Here 15 crystals that contain arsenic are compared by their transverse speed of sound, Young's modulus and longitudinal speed of sound, each value calculated with MACE-MPA-0+D3(BJ) as implemented in MACE 0.3.16.

| crystal | structure | transverse speed of sound (km/s) | Young's modulus (GPa) | longitudinal speed of sound (km/s) |
|---|---|---|---|---|
| CsRb3As4O8 | Pm | 1.52 | 25 | 2.89 |
| Al4AsP3O16 | I-4 | 2.94 | 45 | 4.44 |
| Hg2GeSnAsP3 | P1 | 1.67 | 50 | 3.82 |
| In3SbAs2 | Cmc2_1 | 1.85 | 51 | 3.71 |
| AlGaIn2Sb3As | Pmm2 | 2.00 | 56 | 3.90 |
| Al3In3Sb4As2 | Cm | 2.07 | 57 | 4.06 |
| AlGa3In2Sb5As | Cm | 2.10 | 62 | 3.96 |
| AlGa5Sb4As2 | C2 | 2.30 | 72 | 4.24 |
| Al2Ga3InAs6 | C222 | 2.53 | 81 | 4.86 |
| Sr2Ca2As2O | I4/mmm | 2.91 | 83 | 5.05 |
| Ga4Sb2AsP | Pm | 2.55 | 87 | 4.63 |
| Al2GaB2As5 | Imm2 | 2.91 | 103 | 5.56 |
| Ca3Ag3AsP2 | P-6 | 2.82 | 109 | 4.99 |
| Hf2AsBrO2 | P2_1 | 2.14 | 115 | 4.45 |
| Li2TaAsO6 | R3 | 2.93 | 127 | 5.18 |

If the rows are compared pairwise, the one with the higher transverse speed of sound usually also has the higher longitudinal speed of sound. Al4AsP3O16 runs against this trend. Its transverse speed of sound is higher than that of Ca3Ag3AsP2 (2.94 km/s against 2.82 km/s), yet its longitudinal speed of sound is lower (4.44 km/s against 4.99 km/s). At the top of the range stands Al4AsP3O16, with a transverse speed of sound of 2.94 km/s. At the bottom stands CsRb3As4O8, with 1.52 km/s.